Table of ionisation energy, electron affinity and minimum direct gap for films with (110) faces

The table below lists the ionisation energy, electron affinity and minimum direct gap of 7 films with (110) faces, as calculated with PW91 in PySCF. The geometries entering these calculations come from an earlier relaxation with PBEsol.

\begin{tabular}{lrrrrr}
\hline
crystal & crystal structure & film & ionisation energy (eV) & electron affinity (eV) & minimum direct gap (eV) \\
\hline
CdS(110) & zinc blende & 12.4 Å & 6.0 & 4.4 & 1.575 \\
HgS(110) & zinc blende & 6.2 Å & 5.5 & 4.5 & 0.978 \\
ZnSnAs2(110) & I-42d & 4.1 Å & 5.0 & 4.1 & 1.256 \\
AgCl(110) & rock salt & 3.8 Å & 6.1 & 4.3 & 1.779 \\
InTe(110) & C2/m & 8.3 Å & 4.8 & 4.4 & 0.828 \\
Ba3Pb2S5(110) & – & 11 Å, Pb at the surface & 5.2 & 4.6 & 0.619 \\
SnSe2(110) & I-42d & 10.2 Å & 5.8 & 4.7 & 1.112 \\
\hline
\end{tabular}

- In general, a larger minimum direct gap goes together with a higher ionisation energy.
- ZnSnAs2(110) and HgS(110) form an exception: with minimum direct gap values of 1.256 eV and 0.978 eV, the ionisation energy of ZnSnAs2(110) (5.0 eV) is lower than that of HgS(110) (5.5 eV).
- The ionisation energy is highest for AgCl(110), at 6.1 eV, and lowest for InTe(110), at 4.8 eV.